Calculated formation energy and band gap of crystals that contain potassium

This table lists the formation energy and band gap of 14 crystals that contain potassium. All values were calculated with PBE in VASP 6.6.1.

| crystal | structure | formation energy (eV/atom) | band gap (eV) |
|---|---|---|---|
| K6CrIrF12 | R-3m | -2.53 | 2.296 |
| K2FeAgF6 | Fm-3m | -2.24 | 0.507 |
| K3ICl2 | P-6m2 | -1.80 | 3.387 |
| CsKH4SO5 | Cm | -1.37 | 3.794 |
| K2CuBr2Cl | P3m1 | -1.24 | 1.303 |
| K3AgSe2O8 | P-3m1 | -1.16 | 2.062 |
| K8Te3Se | Pm-3m | -1.04 | 2.036 |
| KYPt2P2 | Pmm2 | -0.85 | 0.000 |
| Rb2K2PCl | R-3m | -0.72 | 0.000 |
| K2NaAu3Sb2 | R-3m | -0.39 | 0.871 |
| KYAl2Au2 | Cm | -0.35 | 0.000 |
| K6AsP | P-6m2 | -0.28 | 0.153 |
| KSrAl7Ge | P4mm | -0.13 | 0.000 |
| K4ZnSeC | R3m | 0.00 | 0.000 |

Which crystal has the highest formation energy? It is K4ZnSeC, at 0.00 eV/atom. The lowest belongs to K6CrIrF12, at -2.53 eV/atom. The formation energy and the band gap tend to move in opposite directions in this table. A crystal with a higher formation energy will most often have a smaller band gap. A few may break the pattern. Here is a case that breaks the rule. K3AgSe2O8 has a formation energy of -1.16 eV/atom, K2FeAgF6 one of -2.24 eV/atom. So the formation energy is higher for K3AgSe2O8. Its band gap is 2.062 eV, though, and that is larger than 0.507 eV for K2FeAgF6.

A word of caution. These calculations do not show whether a crystal can be made. Some of the crystals here exist only on paper.